Calculated electron affinity and band gap of films that contain oxygen

We calculated the electron affinity and band gap for 11 films that contain oxygen using PBE+U in SIESTA, and the results are gathered in the table. Structures were relaxed with PBEsol first, and the properties were then calculated on those fixed structures with a different method.

| crystal | crystal structure | film | electron affinity (eV) | band gap (eV) |
|---|---|---|---|---|
| TiO2(110) | rutile | 9.7 Å | 5.4 | 1.8 |
| Ca3MnO4(010) | C2/m | 8.3 Å | 0.9 | 1.2 |
| VTlO3(010) | Pbcm | 21.9 Å | 3.8 | 2.8 |
| AlCoO3(11-20) | R-3 | 9.6 Å | 5.6 | 0.7 |
| NaCoO2(11-20) | R-3m | 8.7 Å | 2.7 | 0.8 |
| Cs2NiO2(110) | I4/mmm | 9.2 Å | 1.2 | 2.5 |
| ZrTiO4(100) | Pmn2_1 | 5.8 Å | 2.9 | 4.3 |
| HfTiO4(110) | C2/m | 7.2 Å | 3.4 | 3.8 |
| TiGeO4(010) | Cmmm | 12.9 Å | 5.9 | 1.7 |
| V2O5(010) | Pmmn | 11.5 Å | 4.8 | 1.5 |
| LiCoO2(11-20) | P6_3mc | 7.0 Å | 4.3 | 0.4 |

Within this table, the band gap and the electron affinity look unrelated.